Here are 10 crystals that contain copper, with their mean nearest-neighbour distance, Fermi velocity and maximum zone-centre phonon frequency without LO shift as calculated with PBEsol using GPAW.

| crystal | structure | mean nearest-neighbour distance (Å) | mean Fermi velocity (×10⁵ m/s) | max. phonon at Γ, no LO shift (cm⁻¹) |
|---|---|---|---|---|
| CuRu2 | fluorite | 2.418 | 3.56 | 303.76 |
| InCu2Ag | F-43m | 2.700 | 12.84 | 176.27 |
| Cu3Pd | Cu3Au type | 2.591 | 6.94 | 248.52 |
| NbCu | CsCl type | 2.675 | 4.16 | 161.56 |
| Cu3Bi | Fm-3m | 2.730 | 7.77 | 132.57 |
| CuAu | P4/mmm | 2.704 | 10.92 | 202.31 |
| TiCuPt | half-Heusler | 2.494 | 2.79 | 239.06 |
| Al2CuIr | Heusler | 2.587 | 8.15 | 321.15 |
| CoCu2 | CdI2 type | 2.482 | 3.87 | 257.14 |
| CuW | P4/mmm | 2.615 | 4.92 | 245.86 |

As a rule, the maximum zone-centre phonon frequency without LO shift falls as the mean nearest-neighbour distance rises in this table. Cu3Pd and TiCuPt go against this tendency. Cu3Pd has the larger mean nearest-neighbour distance (2.591 Å against 2.494 Å), yet its maximum zone-centre phonon frequency without LO shift is higher than that of TiCuPt: 248.52 cm⁻¹ compared with 239.06 cm⁻¹.

CuAu and NbCu break the pattern too: CuAu has the larger mean nearest-neighbour distance of the two (2.704 Å against 2.675 Å), yet its maximum zone-centre phonon frequency without LO shift of 202.31 cm⁻¹ is higher than the 161.56 cm⁻¹ of NbCu. Looking at maximum zone-centre phonon frequency without LO shift alone, Al2CuIr leads with 321.15 cm⁻¹, and Cu3Bi trails with 132.57 cm⁻¹.